This table holds the maximum shift of a host atom and defect formation energy of 10 point defects in crystals that contain indium. The numbers come from PBEsol calculations run in VASP 6.6.1.

| crystal | crystal structure | defect | max. shift of a host atom (Å) | defect formation energy (eV) |
|---|---|---|---|---|
| AlGa2InAs4 | Pm | Al vacancy, cell of 31 atoms | 0.67 | 3.27 |
| Al2GaIn3N6 | P3m1 | F interstitial, cell of 37 atoms | 1.10 | -0.74 |
| Al3InC3 | P-6m2 | Al-on-In antisite, cell of 28 atoms | 0.19 | -0.69 |
| InAlSb2 | R3m | Al-on-In antisite, cell of 28 atoms | 0.12 | -0.13 |
| Sc3In | Cu3Au type | In vacancy, cell of 31 atoms | 0.02 | 2.55 |
| Sc2AlInN4 | Pmm2 | In-on-Al antisite, −1.6% biaxial strain in the (001) plane, cell of 32 atoms | 0.15 | 2.78 |
| Ga4In2AsP5 | Pm | P vacancy (site 5 of 5), cell of 23 atoms | 0.39 | 2.49 |
| AlIn4P5 | Cm | In vacancy (site 4 of 4), cell of 29 atoms | 0.37 | 4.31 |
| AlInO3 | R32 | In-on-Al antisite, cell of 40 atoms | 0.23 | 3.82 |
| GaIn4Sb3As2 | R3m | In vacancy (next to 1 As and 3 Sb), cell of 29 atoms | 0.62 | 1.78 |

Of all crystals in the table, the F interstitial in Al2GaIn3N6 has the largest maximum shift of a host atom (1.10 Å). The In vacancy in Sc3In has the smallest maximum shift of a host atom (0.02 Å). Plot defect formation energy against maximum shift of a host atom for these crystals. The points show no clear pattern. 4 crystals in the table contain gallium. Their mean maximum shift of a host atom is 0.70 Å. For the others, the mean is 0.18 Å. Defect energies here refer to the pure elements as the source and sink of atoms. The defects are neutral.